The table covers 9 crystals of space group P3m1. Each row gives the elastic constant C12, maximum zone-centre phonon frequency without LO shift and shear modulus as calculated with r2SCAN in VASP.

| crystal | C12 (GPa) | max. phonon at Γ, no LO shift (cm⁻¹) | shear modulus (GPa) |
|---|---|---|---|
| GaBP2 | 49.57 | 713.2 | 84.27 |
| GaB2SbAs2 | 45.90 | 635.0 | 75.26 |
| AlBSbP | 48.27 | 656.7 | 64.10 |
| Al3AsP2 | 53.14 | 443.8 | 49.86 |
| Al3AsPN | 76.63 | 693.6 | 45.76 |
| Ga3SbAs2 | 37.07 | 261.0 | 40.55 |
| In3P2N | 54.36 | 502.6 | 34.44 |
| MgCd2Te2Se | 32.74 | 295.9 | 14.57 |
| Cd2TeSe | 37.63 | 173.5 | 14.11 |

- Cd2TeSe sits at the low end with a shear modulus of 14.11 GPa, and GaBP2 at the high end with 84.27 GPa.
- There is a tendency for the shear modulus to be higher where the maximum zone-centre phonon frequency without LO shift is higher.
- An exception to this is Al3AsPN compared with GaB2SbAs2. Its maximum zone-centre phonon frequency without LO shift is higher (693.6 cm⁻¹ against 635.0 cm⁻¹), and still its shear modulus (45.76 GPa) is lower than that of GaB2SbAs2 (75.26 GPa).
- Averaged over the 3 entries that contain boron, the shear modulus is 74.54 GPa. The remaining crystals average 33.21 GPa.